# Calculated electron affinity and minimum direct gap of films that contain zinc

For each of 18 films that contain zinc, the electron affinity and minimum direct gap given in the table were obtained from PBE0@PBE calculations carried out with GPAW. The crystal structures used in these calculations had previously been relaxed with PBE.

| crystal | crystal structure | film | electron affinity (eV) | minimum direct gap (eV) |
|---|---|---|---|---|
| Mg2ZnO3(010) | Immm | 6.4 Å | 2.09 | 4.74 |
| Li2ZnCdP2(11-20) | R3m | 4.2 Å | 2.23 | 2.81 |
| LiZnP(110) | half-Heusler | 14.2 Å | 2.47 | 2.81 |
| SrZnPF(100) | P4/nmm | 6.1 Å | 2.52 | 2.34 |
| Zn3TeSeS(11-20) | P3m1 | 4.1 Å | 2.64 | 4.20 |
| Li3Zn2SbO6(010) | C2/m | 13.7 Å | 2.66 | 4.80 |
| ZnTe(10-10) | wurtzite | 3.8 Å | 2.70 | 3.66 |
| MgZnO2(110) | P4/mmm | 4.3 Å | 2.84 | 4.72 |
| MgZnSeS(11-20) | P3m1 | 10.1 Å | 2.99 | 4.15 |
| CdZnS2(11-20) | R3m | 4.0 Å | 3.09 | 4.15 |
| ZnCdTe2(11-20) | R3m | 6.8 Å | 3.14 | 2.99 |
| ZnS(10-10) | wurtzite | 13.3 Å | 3.19 | 4.05 |
| ZnBe3O4(010) | Amm2 | 6.8 Å | 3.28 | 2.85 |
| ZnCdSe2(11-20) | P3m1 | 6.3 Å | 3.45 | 3.44 |
| Zn2SeS(010) | Pmc2_1 | 20.5 Å | 3.50 | 3.32 |
| ZnSiN2(11-20) | R3m | 7.7 Å | 3.68 | 3.21 |
| MgZnF4(100) | Cmmm | 16.8 Å | 3.78 | 7.49 |
| ZnO(10-10) | wurtzite | 8.5 Å | 4.42 | 3.35 |

No clear relation between electron affinity and minimum direct gap is apparent in this table. The electron affinity ranges from 2.09 eV for Mg2ZnO3(010) to 4.42 eV for ZnO(10-10). The 3 crystals that contain phosphorus have a mean electron affinity of 2.41 eV, compared with 3.16 eV for the remaining ones.